## Table of ionisation energy, mean nearest-neighbour distance, layer spacing and electron affinity for sheets that contain antimony

This log entry collects the ionisation energy, mean nearest-neighbour distance, layer spacing and electron affinity of 12 sheets that contain antimony, calculated at the PBE+D3(BJ) level in VASP 6.6.1.

| crystal | form | ionisation energy (eV) | mean nearest-neighbour distance (Å) | layer spacing (Å) | electron affinity (eV) |
|---|---|---|---|---|---|
| BiSbS3 | 3 layers | 5.79 | 2.735 | 9.16 | 5.17 |
| Sb2Se3 | parallel, Se over a deeper Se | 5.17 | 2.833 | 9.41 | 4.90 |
| Sb2TeSe2 | 3 layers | 5.02 | 2.910 | 9.59 | 4.69 |
| BiSbTeSe2 | turned 180°, Se over Sb | 5.29 | 2.901 | 9.82 | 4.68 |
| BiSbTe2Se | 3 layers | 4.84 | 3.014 | 9.87 | 4.53 |
| NaSbTeSe | 2 layers | 4.67 | 2.770 | 12.46 | 4.48 |
| BiSb3Te4Se2 | 2 layers | 4.84 | 2.985 | 9.89 | 4.44 |
| Sb2Te2Se | 3 layers | 4.64 | 2.953 | 9.76 | 4.39 |
| BiSb5Te9 | 2 layers | 4.69 | 3.028 | 10.07 | 4.29 |
| BiSb7Te12 | 2 layers | 4.68 | 3.024 | 10.04 | 4.28 |
| BiSbBr6 | 3 layers | 6.67 | 2.835 | 6.39 | 4.24 |
| BiSbI6 | 2 layers | 6.10 | 3.043 | 6.94 | 3.99 |

The largest mean nearest-neighbour distance in the table belongs to BiSbI6 (3.043 Å), the smallest mean nearest-neighbour distance to BiSbS3 (2.735 Å). There is a general tendency for a larger mean nearest-neighbour distance to come with a smaller electron affinity. Not every pair follows the tendency. The mean nearest-neighbour distance of BiSbTe2Se is larger than that of BiSbBr6 (3.014 Å versus 2.835 Å), while its electron affinity of 4.53 eV is larger than the 4.24 eV of BiSbBr6.